### A table of change in volume per atom and distance to the site's neighbours for point defects in crystals that contain nickel

The table we put together listed the change in volume per atom and distance to the site's neighbours of 16 point defects in crystals that contain nickel, all calculated with SevenNet-l3i5 in SevenNet.

```
crystal    crystal structure                      defect  change in volume (%)  mean distance to neighbours (Å)
NiAgAuPd                  Cm                      25% Cu                  -1.5                           2.7664
Al2NiRu               P4/mmm                    12.5% Pd                  -0.1                           2.7567
Li2InNi                F-43m  Zn-doped, cell of 32 atoms                  -0.5                           2.6470
Fe3NiPdPt               Amm2  Co-doped, cell of 36 atoms                  -0.7                           2.6420
FeCoNiPt                P2/m                      25% Zn                   0.6                           2.6251
Ni3Pt             Cu3Au type  Au-doped, cell of 32 atoms                   0.2                           2.6092
NiCu8Pt3                Pmmm                    6.25% Co                  -0.5                           2.5857
Co2NiCu3               P-3m1                    12.5% Pd                   1.2                           2.5551
CoNi3Si4                  R3  Zn-doped, cell of 32 atoms                   2.3                           2.5510
MnFeNi2               P4/mmm                    12.5% Co                  -0.3                           2.5088
Ni2Si3              P6_3/mmc  Al-doped, cell of 30 atoms                   2.4                           2.5082
NiPdGe                P4/nmm                    12.5% Co                   0.0                           2.4628
Ni2MoSi3                 R3m  Ga-doped, cell of 24 atoms                   1.1                           2.4045
NiSi2               fluorite  As-doped, cell of 24 atoms                   0.9                           2.3885
Co3NiSi8                Cmmm                    6.25% Ge                   1.0                           2.3558
Ni2SiO4               spinel  Bi-doped, cell of 28 atoms                   7.5                           2.3017
```

- For change in volume per atom, the range ran from -1.5 % for NiAgAuPd with 25% Cu up to 7.5 % for Bi-doped Ni2SiO4.
- When we lined up change in volume per atom against distance to the site's neighbours, the crystals with a larger change in volume per atom mostly had a smaller distance to the site's neighbours, though not in every case.
- An exception we marked was FeCoNiPt with 25% Zn. Its change in volume per atom of 0.6 % was larger than the -0.3 % of MnFeNi2 with 12.5% Co, but its distance to the site's neighbours of 2.6251 Å came out larger than the 2.5088 Å of MnFeNi2 with 12.5% Co.
- The 6 crystals that contain silicon had a mean change in volume per atom of 2.5 %, compared with -0.2 % for the others.